# The density of states near the Fermi level and change in volume per atom of point defects in crystals that contain silicon

Using the unnamed code and the PBE method, we computed the density of states near the Fermi level and change in volume per atom for 17 point defects in crystals that contain silicon, and the table gathers them in one place.

```
crystal      crystal structure                      defect  DOS within 0.4 eV of the Fermi level (states/eV per atom)  change in volume (%)
LuMnCoSi2                I-4m2   Y-doped, cell of 25 atoms                                                       0.77                  0.65
TiVSiGe                   Pmm2  Ta-doped, cell of 32 atoms                                                       0.68                  0.49
TiWSi2                   P-6m2  Mo-doped, cell of 36 atoms                                                       0.52                 -0.02
K2SiPbTe4                 C2/m                    16.7% Al                                                       0.49                  0.03
Ni3PdSi2Ge2                 Pm                    12.5% Bi                                                       0.34                  3.07
HfTiSi2Ge2                F222  Ta-doped, cell of 36 atoms                                                       0.33                  0.02
TiCoNiSi6                 P3m1  Ge-doped, cell of 36 atoms                                                       0.30                  0.63
TiTaNbSi6                   P2  Ge-doped, cell of 36 atoms                                                       0.29                  0.49
WMoSi3Ge                  Amm2  Cu-doped, cell of 36 atoms                                                       0.26                 -0.33
MoSiGe                  Pmn2_1                      25% Al                                                       0.26                 -0.12
Co2NiSi6                I4/mmm  Pt-doped, cell of 45 atoms                                                       0.25                  1.46
Pt3IrSi4                    Pm                    8.33% Ga                                                       0.25                  0.76
TaW3Si7Ge                   Cm                    11.1% Ti                                                       0.24                  0.31
CaSi2                     R-3m  La-doped, cell of 24 atoms                                                       0.24                  0.43
CoPtSi4                   R-3m                    14.3% Ga                                                       0.23                  0.63
WSiGe                       Cm  Al-doped, cell of 45 atoms                                                       0.22                 -0.15
SiGe5Sn4                  Imm2                       5% Sb                                                       0.13                  0.37
```

Among these crystals, no consistent link between the density of states near the Fermi level and the change in volume per atom stands out. If we separate the 3 crystals that contain nickel from the rest, the mean change in volume per atom comes to 1.72 % for that group and 0.25 % for the others. The change in volume per atom ranges from -0.33 % for Cu-doped WMoSi3Ge up to 3.07 % for Ni3PdSi2Ge2 with 12.5% Bi.